The table covers 7 films with (311) faces. Its columns give the minimum direct gap, electron affinity and ionisation energy. Every value comes from a calculation with PBEsol in the unnamed code.

```
crystal,crystal structure,film,minimum direct gap (eV),electron affinity (eV),ionisation energy (eV)
NaLi9O5(311),–,"14 Å, Na at the surface",1.7,1.3,2.87
Li9CuO5(311),–,"14 Å, Cu at the surface",2.1,1.3,3.25
Li2O(311),antifluorite,5.5 Å,2.4,1.4,3.65
Li9AgO5(311),–,"14 Å, Ag at the surface",1.2,3.7,4.79
Si(311),diamond,"13.1 Å, H-capped",1.1,3.9,4.82
Cu2O(311),Pn-3m,3.8 Å,0.5,4.5,4.98
CaF2(311),fluorite,6.5 Å,6.3,1.8,8.08
```

Crystals with a higher ionisation energy mostly have a larger electron affinity as well. CaF2(311) and Si(311) break the tendency. With 8.08 eV, the ionisation energy of CaF2(311) is higher than the 4.82 eV of Si(311). Its electron affinity, 1.8 eV, is smaller than the 3.9 eV of Si(311).

Of the crystals listed, 4 contain lithium. Their ionisation energy averages 3.64 eV, against 5.96 eV for the others. The ionisation energy is highest for CaF2(311) and lowest for NaLi9O5(311). The values are 8.08 eV and 2.87 eV.